For 10 crystals of space group P-62m, the densities of states near the Fermi level given below were obtained from r2SCAN calculations performed in VASP. Before these calculations, all structures were relaxed with PBEsol. The column for mean atomic mass is derived from the formula and does not depend on the calculations.

| crystal | DOS within 0.2 eV of the Fermi level (states/eV per atom) | mean atomic mass (u) |
|---|---|---|
| Ta2VN3 | 0.173 | 75.81 |
| MnRhGe | 0.302 | 76.83 |
| TaGaP | 0.427 | 93.88 |
| PdRuSi | 0.561 | 78.52 |
| HfRuP | 0.563 | 103.51 |
| ZrRuP | 0.596 | 74.42 |
| TiCoGe | 0.607 | 59.81 |
| Nb3Co3SiGe2 | 0.639 | 69.87 |
| ScV3As5 | 0.643 | 63.60 |
| TiRuP | 0.695 | 59.97 |

TiRuP has the highest density of states near the Fermi level in the table (0.695 states/eV per atom), and Ta2VN3 the lowest density of states near the Fermi level (0.173 states/eV per atom). A higher mean atomic mass generally goes with a lower density of states near the Fermi level in this set. HfRuP and Ta2VN3 run counter to this trend. The mean atomic mass is 103.51 u for HfRuP and 75.81 u for Ta2VN3, whereas the density of states near the Fermi level is 0.563 states/eV per atom and 0.173 states/eV per atom, so that the density of states near the Fermi level of HfRuP is higher despite its higher mean atomic mass. The density of states near the Fermi level decreases monotonically along TiRuP 0.695 states/eV per atom, ZrRuP 0.596 states/eV per atom, HfRuP 0.563 states/eV per atom, a series in which a single element is replaced by the next one down its group. With almost equal mean atomic mass, 75.81 u for Ta2VN3 and 74.42 u for ZrRuP, the two crystals still differ markedly in density of states near the Fermi level, at 0.173 states/eV per atom and 0.596 states/eV per atom.